Computed distance to the site's neighbours, substitution energy and change in volume per atom for point defects in crystals that contain arsenic

In SevenNet, with SevenNet-0, the distance to the site's neighbours, substitution energy and change in volume per atom were calculated for 8 point defects in crystals that contain arsenic, and the table reports the results.

| crystal | crystal structure | defect | mean distance to neighbours (Å) | substitution energy (eV) | change in volume (%) |
|---|---|---|---|---|---|
| Nb6AlAs | Pm-3 | Ge-doped, cell of 32 atoms | 2.91 | 0.3 | -0.08 |
| InAs | wurtzite | Ge-doped, cell of 36 atoms | 2.55 | 0.5 | -0.81 |
| Zr2As3Se | P4mm | Br-doped, cell of 24 atoms | 2.94 | 0.6 | 0.73 |
| SrMg2As2 | P-3m1 | Li-doped, −3% biaxial strain in the (0001) plane, cell of 30 atoms | 2.68 | 0.3 | -0.18 |
| Rb3As | P6_3/mmc | Ge-doped, cell of 24 atoms | 3.88 | 1.5 | 1.35 |
| GaInSbAs | R3m | Cd-doped, cell of 28 atoms | 2.72 | 0.2 | -0.24 |
| Ga3In3As4P2 | Pm | S-doped, cell of 24 atoms | 2.57 | -0.5 | 0.21 |
| GaAlAs2 | P-4m2 | Se-doped, cell of 32 atoms | 2.53 | -0.4 | -0.01 |

Crystals with a larger distance to the site's neighbours mostly have a higher substitution energy as well. Compare Cd-doped GaInSbAs and Ge-doped InAs. Although the distance to the site's neighbours of Cd-doped GaInSbAs is larger (2.72 Å against 2.55 Å), its substitution energy (0.2 eV) is lower than the 0.5 eV of Ge-doped InAs. Although the distance to the site's neighbours of Ge-doped InAs (2.55 Å) is close to that of S-doped Ga3In3As4P2 (2.57 Å), the substitution energies are clearly apart, 0.5 eV and -0.5 eV. Averaged over the 3 crystals that contain gallium, the substitution energy comes to -0.2 eV. For the others the mean is 0.6 eV. Of all entries, Ge-doped Rb3As shows the highest substitution energy and S-doped Ga3In3As4P2 the lowest, with 1.5 eV and -0.5 eV respectively. For the defects, which are neutral, the energies assume that atoms are exchanged with the pure elements.